For this comparison I took 7 films with (100) faces and calculated their band gap, ionisation energy and electron affinity with PBEsol+D3, using GPAW 26.7.0. Before these calculations, I had relaxed the crystal structures with PBE.

```
crystal,crystal structure,film,band gap (eV),ionisation energy (eV),electron affinity (eV)
Ga3Sb2P(100),I-4m2,8.5 Å,0.3,4.6,4.3
In3Sb2As(100),Imm2,6.9 Å,0.4,4.7,4.3
GaAlP2(100),P-4m2,5.8 Å,0.5,5.6,5.1
In3AsP2(100),I-4m2,6.4 Å,0.6,5.1,4.5
GaIn4As5(100),Imm2,8.6 Å,0.9,4.9,4.0
BaS2(100),Cmmm,8.6 Å,1.0,3.4,2.4
GaAlN2(100),Pmn2_1,9.5 Å,2.3,5.9,3.6
```

The largest electron affinity in the table belongs to GaAlP2(100), at 5.1 eV, and the smallest to BaS2(100), at 2.4 eV. As a rule of thumb, the electron affinity and the band gap pull in opposite directions here: where the electron affinity is larger, the band gap tends to be smaller. GaAlP2(100) and Ga3Sb2P(100) break the pattern. With 5.1 eV, GaAlP2(100) has the larger electron affinity (against 4.3 eV for Ga3Sb2P(100)), while its band gap of 0.5 eV is larger than the 0.3 eV of Ga3Sb2P(100).